**Computed mean nearest-neighbour distance, density and maximum zone-centre phonon frequency without LO shift across crystals of space group P3m1 that contain nitrogen**

So far, 9 crystals of space group P3m1 that contain nitrogen have been calculated with GFN1-xTB in tblite, and their mean nearest-neighbour distance, density and maximum zone-centre phonon frequency without LO shift are listed in the table. The mean atomic mass is not a calculated result but follows from the formula.

| crystal | mean nearest-neighbour distance (Å) | mean atomic mass (u) | density (g/cm³) | max. phonon at Γ, no LO shift (cm⁻¹) |
|---|---|---|---|---|
| GaB5As2N4 | 1.7733 | 27.47 | 4.16 | 1076 |
| AlB3PN3 | 1.7021 | 16.55 | 3.18 | 1025 |
| Al4In2As5N | 2.3097 | 60.52 | 4.75 | 575 |
| Al6As5N | 2.2990 | 45.88 | 3.80 | 555 |
| Ga5InAs5N | 2.3864 | 71.00 | 5.33 | 462 |
| GaIn3AsN3 | 2.2245 | 66.39 | 6.14 | 450 |
| Al2Ga4As5N | 2.3467 | 60.12 | 4.68 | 437 |
| Ga6As5N | 2.3779 | 67.25 | 5.06 | 436 |
| In6As5N | 2.5156 | 89.79 | 5.79 | 434 |

Looking across the table, mean atomic mass tends to fall as maximum zone-centre phonon frequency without LO shift rises, although the trend is not strict. The trend does not hold for Ga5InAs5N and Al2Ga4As5N. Although Ga5InAs5N has the higher maximum zone-centre phonon frequency without LO shift (462 cm⁻¹ against 437 cm⁻¹), its mean atomic mass is higher: 71.00 u against 60.12 u. The 4 crystals that contain indium have a mean maximum zone-centre phonon frequency without LO shift of 480 cm⁻¹, and the others one of 706 cm⁻¹.